### Formation energy, lattice parameter a and bulk modulus of crystals of the Cu3Au type

This file holds formation energy, lattice parameter a and bulk modulus for 9 crystals of the Cu3Au type. The values come from PET-OMAD-S calculations run in UPET.

```
crystal  formation energy (eV/atom)   a (Å)  bulk modulus (GPa)
Cu3Rh                          0.06  3.6294              179.91
ZrRh3                         -0.71  3.9007              212.32
LaIn3                         -0.47  4.7013               58.13
NbRh3                         -0.55  3.8437              249.12
TiRh3                         -0.65  3.7970              233.40
HfRh3                         -0.75  3.8900              222.36
Ti3Au                         -0.28  4.0170              129.74
NaPb3                         -0.13  4.8537               33.63
InPt3                         -0.37  3.9914              202.88
```

The highest bulk modulus belongs to NbRh3 (249.12 GPa). The lowest bulk modulus belongs to NaPb3 (33.63 GPa). As a rule of thumb, a higher bulk modulus comes with a smaller lattice parameter a in this table. Some crystals do not follow it. Compare HfRh3 and Cu3Rh. HfRh3 has the higher bulk modulus, 222.36 GPa against 179.91 GPa. But its lattice parameter a is larger, 3.8900 Å against 3.6294 Å. In the series TiRh3 233.40 GPa, ZrRh3 212.32 GPa, HfRh3 222.36 GPa, one element moves down its group. The bulk modulus does not change in one direction.